A comparison of change in volume per atom, substitution energy, distance to the site's neighbours and density of states near the Fermi level in titanium-doped crystals

Listed below are the change in volume per atom, substitution energy, distance to the site's neighbours and density of states near the Fermi level of 8 titanium-doped crystals, as obtained from calculations at the PBEsol level with the unnamed code.

| crystal | crystal structure | defect | change in volume (%) | substitution energy (eV) | mean distance to neighbours (Å) | DOS within 0.4 eV of the Fermi level (states/eV per atom) |
|---|---|---|---|---|---|---|
| LuH2 | fluorite | Ti-doped, cell of 24 atoms | −4.3 | 0.976 | 1.98 | 0.2 |
| Hf2CN | P-3m1 | Ti-doped, cell of 36 atoms | −0.9 | 0.436 | 2.24 | 0.3 |
| Hf2Ge | I4/mcm | Ti-doped, cell of 24 atoms | −0.9 | 0.280 | 3.16 | 0.5 |
| Hf4Co7Ge6 | Im-3m | Ti-doped, cell of 34 atoms | −0.9 | 0.347 | 2.72 | 0.5 |
| TaNbC2 | Cm | Ti-doped, cell of 24 atoms | −0.8 | −0.815 | 2.20 | 0.3 |
| Cr2FeS4 | spinel | Ti-doped, cell of 28 atoms | 0.0 | −1.734 | 2.42 | 0.6 |
| VPt3 | Cu3Au type | Ti-doped, cell of 32 atoms | 0.3 | −1.587 | 2.74 | 1.0 |
| Ni8Si3Ge | Pm | Ti-doped, cell of 24 atoms | 2.4 | 0.480 | 2.61 | 0.5 |

The highest substitution energy in the table belongs to Ti-doped LuH2, with 0.976 eV. At the other end of the range lies Ti-doped Cr2FeS4, with −1.734 eV. Crystals with a higher substitution energy tend to have a lower density of states near the Fermi level, although the trend is not without exceptions.

Ti-doped Ni8Si3Ge and Ti-doped TaNbC2 go against this tendency. Ti-doped Ni8Si3Ge has the higher substitution energy of the two (0.480 eV against −0.815 eV). Yet its density of states near the Fermi level is higher: 0.5 states/eV per atom against 0.3 states/eV per atom. Of the crystals in the table, 3 contain germanium. Their substitution energy averages 0.369 eV, against −0.545 eV for the others.

Only neutral defects are considered, and the energies refer to exchange of atoms with the pure elements.